Crystals of space group R3m: estimated Vickers hardness, elastic constant C44 and volume per atom

For 11 crystals of space group R3m, estimated Vickers hardness, elastic constant C44 and volume per atom as calculated with GFN1-xTB using tblite. Mean atomic mass: from the formula, not from the calculations.

```
crystal	estimated Vickers hardness (GPa)	mean atomic mass (u)	C44 (GPa)	volume per atom (Å³)
B4AsP3	20.18	26.39	121.3	12.24
B5As2P3	20.13	29.68	121.3	12.40
Al4GaP5	5.77	33.25	33.6	21.62
Si8GeSn	5.67	41.60	32.5	23.02
Si6GeSn	5.57	44.98	35.4	23.22
Al3In2P5	4.58	46.55	26.5	23.37
Al2GaIn2P5	4.77	50.82	27.4	23.46
AlGa2In2P5	4.89	55.09	28.7	23.50
Al2Ga3As4P	4.58	59.38	27.2	22.78
GaIn4As2P3	3.23	77.18	19.3	25.95
In4As3P	2.37	89.38	13.2	27.68
```

Mean elastic constant C44: 23.0 GPa for the 5 crystals that contain indium, 61.9 GPa for the rest. On the whole, the higher the elastic constant C44, the higher the estimated Vickers hardness. Against the trend, Si6GeSn has a higher elastic constant C44 than Al4GaP5, 35.4 GPa against 33.6 GPa, while its estimated Vickers hardness of 5.57 GPa is lower than the 5.77 GPa of Al4GaP5.